Listed below are 10 crystals that contain titanium. Their band gaps were calculated in VASP with G0W0@PBEsol. Prior structure relaxation: PBE. Unlike the other columns, mean atomic mass follows directly from the formula.

```json
[
  {"crystal": "ZrTi3O8", "structure": "P-4m2", "mean atomic mass (u)": 30.2, "band gap (eV)": 3.66},
  {"crystal": "Sr2TiSnO6", "structure": "Fm-3m", "mean atomic mass (u)": 43.8, "band gap (eV)": 4.81},
  {"crystal": "CaTiSeO2", "structure": "P3m1", "mean atomic mass (u)": 39.8, "band gap (eV)": 1.90},
  {"crystal": "TiSiO4", "structure": "Cmmm", "mean atomic mass (u)": 23.3, "band gap (eV)": 2.89},
  {"crystal": "HfTiPb2O6", "structure": "Pmm2", "mean atomic mass (u)": 73.7, "band gap (eV)": 3.71},
  {"crystal": "Ba2TiSnO6", "structure": "Fm-3m", "mean atomic mass (u)": 53.7, "band gap (eV)": 4.32},
  {"crystal": "Na2TiWO6", "structure": "R3", "mean atomic mass (u)": 37.4, "band gap (eV)": 3.72},
  {"crystal": "HfTi3O8", "structure": "C2/m", "mean atomic mass (u)": 37.5, "band gap (eV)": 3.36},
  {"crystal": "Ti2GeO6", "structure": "C222", "mean atomic mass (u)": 29.4, "band gap (eV)": 6.20},
  {"crystal": "KLaHfTiO6", "structure": "F-43m", "mean atomic mass (u)": 50.0, "band gap (eV)": 3.78}
]
```

Between mean atomic mass and band gap there is no clear trend in these data. Band gap ranges from 1.90 eV for CaTiSeO2 to 6.20 eV for Ti2GeO6.